## Crystals of two elements: Poisson's ratio, longitudinal speed of sound and transverse speed of sound

Calculations with revPBE in GPAW give the Poisson's ratio, longitudinal speed of sound and transverse speed of sound of the 16 crystals of two elements shown in the table.

```
crystal    structure  Poisson's ratio  longitudinal speed of sound (km/s)  transverse speed of sound (km/s)
PbTe       rock salt            0.235                                2.93                               1.7
PbSe       rock salt            0.249                                3.17                               1.8
MgTe        wurtzite            0.330                                3.69                               1.9
ScBi       rock salt            0.276                                3.55                               2.0
PbS        rock salt            0.254                                3.49                               2.0
InAs     zinc blende            0.268                                3.89                               2.2
ScSb       rock salt            0.270                                4.52                               2.5
AlSb        wurtzite            0.250                                4.59                               2.7
GaAs     zinc blende            0.227                                4.72                               2.8
SiGe7          P-43m            0.199                                4.95                               3.0
TiCo       CsCl type            0.312                                6.16                               3.2
SiGe     zinc blende            0.195                                6.24                               3.8
Si5Ge3         P-43m            0.199                                6.67                               4.1
MgO         wurtzite            0.309                                7.99                               4.2
Si3Ge          P-4m2            0.204                                7.21                               4.4
AlN      zinc blende            0.242                               10.48                               6.1
```

- Among these crystals the longitudinal speed of sound is highest for AlN (10.48 km/s) and lowest for PbTe (2.93 km/s).
- Transverse speed of sound and longitudinal speed of sound tend to rise together, a higher transverse speed of sound mostly going with a higher longitudinal speed of sound.
- Although the transverse speed of sound of PbS is higher than that of MgTe (2.0 km/s against 1.9 km/s), its longitudinal speed of sound is lower (3.49 km/s against 3.69 km/s).
- The longitudinal speed of sound averages 3.20 km/s among the 3 crystals that contain lead and 5.74 km/s among the rest.